# Crystals of two elements, calculated elastic constant C33, bulk modulus and maximum zone-centre phonon frequency without LO shift

The table lists elastic constant C33, bulk modulus and maximum zone-centre phonon frequency without LO shift for 15 crystals of two elements, calculated with PET-MAD-S 1.6 in UPET 0.3.1.

| crystal | structure | C33 (GPa) | bulk modulus (GPa) | max. phonon at Γ, no LO shift (cm⁻¹) |
|---|---|---|---|---|
| InAu5 | R32 | 129 | 104.4 | 125 |
| Zr2Ta | P3m1 | 161 | 105.3 | 185 |
| TaNb7 | I4/mmm | 139 | 108.5 | 190 |
| NbGe2 | I4/mmm | 358 | 133.8 | 208 |
| GeSn | wurtzite | 107 | 50.9 | 235 |
| Cu5Mo | P6_322 | 293 | 164.2 | 242 |
| TaW7 | P-4m2 | 448 | 232.1 | 248 |
| LiGa2 | P6/mmm | 52 | 49.1 | 269 |
| Mg2Cu5 | I4/mmm | 100 | 86.7 | 278 |
| WSe3 | P4/nmm | 13 | 29.5 | 335 |
| SiGe7 | P3m1 | 138 | 64.9 | 389 |
| Ti2N | R-3m | 334 | 166.8 | 614 |
| ZrN | NiAs type | 524 | 241.8 | 629 |
| MoN | NiAs type | 520 | 301.6 | 635 |
| ZrO2 | P4_2/mnm | 445 | 206.2 | 774 |

In most cases, the elastic constant C33 increases as the bulk modulus does. One exception is InAu5 compared with SiGe7: its bulk modulus is higher (104.4 GPa against 64.9 GPa), but its elastic constant C33 is lower (129 GPa against 138 GPa). The mean elastic constant C33 is 459 GPa for the 3 crystals that contain nitrogen and 199 GPa for the remainder.